# Table of density of states near the Fermi level and work function for films that contain oxygen

The table lists density of states near the Fermi level and work function for 14 films that contain oxygen. All values were calculated at the r2SCAN level with VASP 6.6.1. The calculations use structures previously relaxed with PBEsol.

| crystal | crystal structure | film | DOS within 0.2 eV of the Fermi level (states/eV per atom) | work function (eV) |
|---|---|---|---|---|
| La2CuO4(100) | I4/mmm | 9.9 Å | 0.12 | 4.2 |
| Ca2CuCl2O2(100) | I4/mmm | 7.7 Å | 0.26 | 5.0 |
| Ag3SO3(010) | – | 9 Å, S at the surface | 0.35 | 5.9 |
| W2SO3(100) | – | 10 Å, S at the surface | 0.37 | 4.8 |
| VO2(001) | rutile | 5.6 Å | 0.38 | 5.1 |
| Zr2CO(110) | P4/mmm | 9.2 Å | 0.39 | 2.6 |
| TiCoO3(0001) | R-3 | 9.2 Å | 0.46 | 4.6 |
| VAlO3(0001) | R-3 | 13.6 Å | 0.48 | 3.5 |
| Ir2SO3(100) | – | 9 Å, S at the surface | 0.51 | 5.5 |
| CuO(101) | P4_2/mmc | 12.6 Å | 0.57 | 5.5 |
| CuPtO2(110) | Pmna | 4.9 Å | 0.59 | 5.1 |
| IrWO4(010) | Cmmm | 6.7 Å | 0.70 | 5.4 |
| NbO(110) | Pm-3m | 4.0 Å | 0.77 | 3.1 |
| IrO2(100) | rutile | 11.2 Å | 0.78 | 6.2 |

Work function and density of states near the Fermi level show no clear relation in this table. The largest value of density of states near the Fermi level belongs to IrO2(100) (0.78 states/eV per atom), the smallest to La2CuO4(100) (0.12 states/eV per atom). Similar work function does not imply similar density of states near the Fermi level: Ca2CuCl2O2(100) has 5.0 eV and 0.26 states/eV per atom, CuPtO2(110) has 5.1 eV and 0.59 states/eV per atom.